**Calculated elastic constant C12, elastic constant C11, Poisson's ratio and shear modulus of crystals of two elements**

For 14 crystals of two elements we calculated the elastic constant C12, elastic constant C11, Poisson's ratio and shear modulus with PBE+D3, running GPAW, and the results are summarised below.

| crystal | C12 (GPa) | C11 (GPa) | Poisson's ratio | shear modulus (GPa) |
|---|---|---|---|---|
| SiC (P6_3mc) | 110.6 | 493 | 0.1671 | 187.6 |
| MgO (rock salt) | 88.7 | 302 | 0.1831 | 128.5 |
| InS (rock salt) | 51.5 | 79 | 0.3834 | 15.3 |
| AlAs (wurtzite) | 48.8 | 127 | 0.2686 | 38.8 |
| SrO (rock salt) | 44.8 | 177 | 0.2335 | 57.7 |
| CdSe (wurtzite) | 44.1 | 69 | 0.3778 | 13.4 |
| LaSn3 (Cu3Au type) | 43.9 | 88 | 0.2748 | 31.1 |
| InSb (wurtzite) | 31.1 | 71 | 0.2939 | 20.1 |
| Mg2Sn (antifluorite) | 29.2 | 70 | 0.2616 | 24.2 |
| CaHg (CsCl type) | 28.5 | 62 | 0.2551 | 23.3 |
| LiPb (CsCl type) | 28.4 | 54 | 0.3190 | 15.2 |
| LiHg (CsCl type) | 26.6 | 44 | 0.2745 | 17.2 |
| Mg2Ge (antifluorite) | 23.2 | 111 | 0.1692 | 44.6 |
| BaHg (CsCl type) | 18.1 | 40 | 0.2565 | 14.8 |

Crystals with a higher shear modulus tend to have a lower Poisson's ratio. Not every pair fits. LaSn3 has a shear modulus of 31.1 GPa and BaHg one of 14.8 GPa, yet the Poisson's ratio of LaSn3 (0.2748) is higher than that of BaHg (0.2565). Averaged over the 3 crystals that contain magnesium, the Poisson's ratio is 0.2046. For the others it is 0.2822.